For 14 crystals of space group C2 that contain selenium, the volume per atom, formation energy, density and band gap were calculated with PBEsol using Quantum ESPRESSO, and the results are gathered in the following table.

| crystal | volume per atom (Å³) | formation energy (eV/atom) | density (g/cm³) | band gap (eV) |
|---|---|---|---|---|
| Zn6Te5Se | 26.96 | -0.4277 | 5.7 | 1.136 |
| In2CuAgTe2Se2 | 28.36 | -0.2803 | 6.0 | 0.000 |
| La4SeSO12 | 13.81 | -2.6373 | 5.7 | 3.698 |
| CdHgSnSe2S2 | 26.94 | -0.3576 | 5.8 | 0.745 |
| SiSe2 | 30.61 | -0.2595 | 3.4 | 1.385 |
| Cd2SeS | 26.47 | -0.5880 | 5.3 | 0.671 |
| Mg4Hg2Te4SeS | 30.74 | -0.6560 | 5.0 | 0.930 |
| Zn4Hg2Te4SeS | 27.51 | -0.3411 | 6.5 | 0.193 |
| Al2GaIn5Se8 | 25.34 | -0.5176 | 5.4 | 0.000 |
| Sc2Cu2SeS3 | 20.94 | -1.1197 | 3.9 | 1.094 |
| NaIn2CuTe2Se2 | 29.68 | -0.4369 | 5.1 | 0.244 |
| MgHgSnSe2S2 | 26.67 | -0.5523 | 5.0 | 1.202 |
| Cd4Hg2Te4SeS | 31.77 | -0.3139 | 6.4 | 0.000 |
| Sc2GeTe2Se2 | 25.51 | -0.9815 | 5.4 | 0.205 |

Of all the crystals listed, Cd4Hg2Te4SeS shows the largest volume per atom (31.77 Å³), while the smallest volume per atom belongs to La4SeSO12 (13.81 Å³). The formation energy and the volume per atom broadly move together in this set, so that crystals with a higher formation energy mostly show a larger volume per atom as well. The comparison between CdHgSnSe2S2 and Mg4Hg2Te4SeS does not fit this picture. The formation energy of CdHgSnSe2S2 is -0.3576 eV/atom, higher than the -0.6560 eV/atom of Mg4Hg2Te4SeS, but the volume per atom of CdHgSnSe2S2 is smaller, at 26.94 Å³ compared with 30.74 Å³. Averaging the volume per atom separately gives 28.65 Å³ for the 7 crystals that contain tellurium and 24.40 Å³ for the rest of the table.